# Transverse speed of sound and bulk modulus for a set of crystals that contain gallium

Below are the transverse speed of sound and bulk modulus of 9 crystals that contain gallium. The values come from SevenNet-l3i5 calculations done in SevenNet, not from measurement.

```
crystal	structure	transverse speed of sound (km/s)	bulk modulus (GPa)
Sc4AlGaN6	Cm	3.84	145
Lu2AlGaB8	Amm2	3.71	191
AlGa2In2As5	R3m	2.34	55
Al3GaIn2Sb3As3	Cm	2.10	51
Al5GaSb5As	Pm	2.06	48
GaAlSb2	Pmn2_1	1.90	36
LaGaAu2O4	C2/m	1.75	100
Ga3Te2S	P-3m1	1.64	45
Ba5SrGaBiO2	Pmm2	1.53	30
```

Of all entries, Sc4AlGaN6 has the highest transverse speed of sound (3.84 km/s), while Ba5SrGaBiO2 has the lowest (1.53 km/s). As a rule, the transverse speed of sound tends to be higher where the bulk modulus is higher. Against the tendency, the transverse speed of sound of LaGaAu2O4 is lower than that of Al3GaIn2Sb3As3 (1.75 km/s against 2.10 km/s), even though LaGaAu2O4 has the higher bulk modulus (100 GPa against 51 GPa).